**Volume per atom and density of crystals of space group P3m1 that contain chlorine**

Here are 9 crystals of space group P3m1 that contain chlorine with their volume per atom and density. The values come from PBE calculations run in VASP. No calculation is behind the mean atomic mass. It is read off the formula.

| crystal | volume per atom (Å³) | density (g/cm³) | mean atomic mass (u) |
|---|---|---|---|
| Si2Cl | 29.5 | 1.719 | 30.54 |
| Si3Cl2 | 25.5 | 2.023 | 31.03 |
| CaAlBrCl3 | 29.5 | 2.378 | 42.22 |
| Y2SiClF | 27.1 | 3.187 | 52.07 |
| WCl3F2 | 19.2 | 4.721 | 54.70 |
| WCl | 21.7 | 8.395 | 109.65 |
| PtICl | 30.1 | 6.584 | 119.14 |
| SmTa3Cl2 | 22.3 | 9.470 | 127.35 |
| Tl3ICl2 | 37.8 | 5.938 | 135.16 |

Tl3ICl2 has the largest volume per atom in the table at 37.8 Å³, and WCl3F2 the smallest at 19.2 Å³. Volume per atom and density show no clear connection in this set of crystals. Density is the mean atomic mass divided by the volume per atom. With mass in u and volume in Å³, multiplying by 1.6605 gives g/cm³.